Calculations with PBE+D3(BJ) in SIESTA give the band gaps of 6 crystals that contain oxygen. The table collects the results. Each structure had first been relaxed with a different method, PBEsol. The mean atomic mass in the table was not computed. It is fixed by the chemical formula.

| crystal | structure | band gap (eV) | mean atomic mass (u) |
|---|---|---|---|
| Ba3SrSn4O12 | Pmm2 | 1.13 | 58.3 |
| BaSb2O6 | P-31m | 3.00 | 53.0 |
| GaInO3 | P6_3/mmc | 1.53 | 46.5 |
| Li12Au4SO11 | Amm2 | 1.42 | 38.5 |
| Si3GeN4O2 | P1 | 4.30 | 24.5 |
| SiO2 | P6_222 | 5.91 | 20.0 |

Crystals with a larger band gap tend to have a lower mean atomic mass. The rule is not strict. Not every pair follows this. BaSb2O6 has a band gap of 3.00 eV, and Li12Au4SO11 one of 1.42 eV. The mean atomic mass of BaSb2O6 is higher, however, at 53.0 u compared with 38.5 u. The band gap reaches its maximum for SiO2 and its minimum for Ba3SrSn4O12. The two values are 5.91 eV and 1.13 eV.